## Calculated electronic permittivity and Young's modulus of crystals of space group Cmmm

The table lists electronic permittivity and Young's modulus for 18 crystals of space group Cmmm, calculated with PBEsol in VASP 6.6.1.

| crystal | electronic relative permittivity | Young's modulus (GPa) |
|---|---|---|
| Ca3ZnO4 | 4.25 | 148.3 |
| ScTaO4 | 5.35 | 247.0 |
| ScNbO4 | 5.83 | 239.6 |
| YNbO4 | 5.33 | 203.9 |
| ZrTeO4 | 7.19 | 187.8 |
| Si3SnO8 | 3.75 | 401.4 |
| SiGeSn2O8 | 4.35 | 298.4 |
| Mg3ZnO4 | 3.59 | 264.5 |
| ZrGe2SnO8 | 4.73 | 270.6 |
| HfSiO4 | 4.32 | 351.7 |
| NbBiO4 | 7.92 | 163.1 |
| HfSnO4 | 4.52 | 251.8 |
| Mg3PbSe2S2 | 8.30 | 94.3 |
| ZrHfO4 | 4.93 | 261.4 |
| SnSiO4 | 4.08 | 328.5 |
| BaSrHf2O6 | 4.59 | 256.3 |
| NbTlO4 | 6.62 | 142.9 |
| Mg3ZnS2O2 | 5.20 | 155.1 |

With 401.4 GPa, Si3SnO8 tops the table in Young's modulus. At the bottom is Mg3PbSe2S2, with 94.3 GPa. Broadly, a crystal with a higher electronic permittivity has a lower Young's modulus.

An exception: ScTaO4 has the higher electronic permittivity (5.35 against 4.25 for Ca3ZnO4) but a higher Young's modulus (247.0 GPa against 148.3 GPa). In a further exception, the electronic permittivity of HfSiO4 is higher than that of Mg3ZnO4, 4.32 against 3.59, while its Young's modulus is higher, 351.7 GPa against 264.5 GPa. The 4 crystals that contain silicon have a mean Young's modulus of 345.0 GPa, the others one of 206.2 GPa.